Table of bulk modulus and volume per atom for crystals of space group Pmmm that contain ruthenium

VASP 6.6.1 calculations at the PBEsol level provide the bulk modulus and volume per atom listed here for 7 crystals of space group Pmmm that contain ruthenium.

| crystal | bulk modulus (GPa) | volume per atom (Å³) |
|---|---|---|
| CoNiRu2 | 292.1 | 11.84 |
| CoIrRuW | 344.8 | 13.22 |
| NbCoIrRu | 301.1 | 13.54 |
| TaCoIrRu | 311.0 | 13.59 |
| NbCoRuMo | 263.4 | 13.96 |
| TiTaCoRu | 226.9 | 14.22 |
| Al5Ru | 123.8 | 14.93 |

Of all entries, Al5Ru has the largest volume per atom, at 14.93 Å³, and CoNiRu2 the smallest, at 11.84 Å³. Where the volume per atom is larger, the bulk modulus tends to be lower. Not every pair follows this. For TaCoIrRu, the volume per atom is larger than for CoNiRu2 (13.59 Å³ against 11.84 Å³), but the bulk modulus is higher (311.0 GPa against 292.1 GPa).